I calculated the net spin moment per atom, volume per atom and formation energy of 8 crystals that contain vanadium with PBE in VASP. The results are in the table. The mean atomic mass is not an output of the calculations but is fixed by the formula.

```
crystal     structure  net moment per atom (μB)  volume per atom (Å³)  mean atomic mass (u)  formation energy (eV/atom)
TiNbV2O8         Cmmm                      0.25                  10.8                 30.89                      -2.608
TiTa2VO8         Imm2                      0.25                  11.4                 49.06                      -2.760
Mg2VIr5C2      P4/mbm                      0.01                  13.1                108.47                       0.017
V3Ga2C         P4_132                      0.00                  12.3                 50.71                      -0.376
HfV2WO8          Pmmm                      0.28                  11.3                 49.35                      -2.448
Zr2VPd3Si3       Amm2                      0.10                  15.8                 70.77                      -0.796
V4AlC3       P6_3/mmc                      0.00                  10.5                 33.35                      -0.509
Lu3V3C5      P6_3/mmc                      0.00                  13.2                 67.07                      -0.331
```

The mean net spin moment per atom is 0.26 μB for the 3 crystals that contain oxygen and 0.02 μB for the remainder. As a tendency, a larger net spin moment per atom goes with a lower formation energy. Compare Mg2VIr5C2 with V3Ga2C: net spin moment per atom 0.01 μB against 0.00 μB, formation energy 0.017 eV/atom against -0.376 eV/atom. The net spin moment per atom of Mg2VIr5C2 is larger, and still its formation energy is higher. The calculations do not establish that all of these crystals can be made. A few of them exist only on paper.